### Effective electron mass, minimum direct gap and effective hole mass in crystals of three elements

The values in the following table are the effective electron mass, minimum direct gap and effective hole mass of 7 crystals of three elements. I obtained them from BLYP calculations carried out in VASP 6.6.1. The structures used here had been relaxed beforehand with r2SCAN, not with the method of the calculations themselves. The column of mean atomic mass needs no calculation, since the formula fixes it.

\begin{tabular}{lrrrrr}
\hline
crystal & structure & mean atomic mass (u) & electron mass (mₑ) & minimum direct gap (eV) & hole mass (mₑ) \\
\hline
KSbS2 & C2/c & 56.24 & 0.49 & 1.7 & 0.953 \\
Sc3In2N5 & Immm & 43.45 & 0.32 & 1.1 & 0.560 \\
LiNbS3 & R3c & 39.21 & 0.77 & 1.1 & 0.832 \\
Zn6Se5S & R3 & 68.27 & 0.11 & 1.4 & 0.303 \\
SnSiO4 & P2 & 35.13 & 0.49 & 2.3 & 5.092 \\
Mg6Se5S & R3 & 47.73 & 0.21 & 2.9 & 0.652 \\
YNbO4 & P2/c & 40.97 & 2.00 & 3.8 & 1.827 \\
\hline
\end{tabular}

Where one crystal has a larger effective electron mass than another, its effective hole mass is usually larger too. LiNbS3 has a larger effective electron mass than SnSiO4 (0.77 mₑ against 0.49 mₑ), yet its effective hole mass is smaller: 0.832 mₑ against 5.092 mₑ. I compared the 4 crystals that contain sulfur with the remainder. Their mean effective electron mass is 0.40 mₑ, that of the others 0.94 mₑ.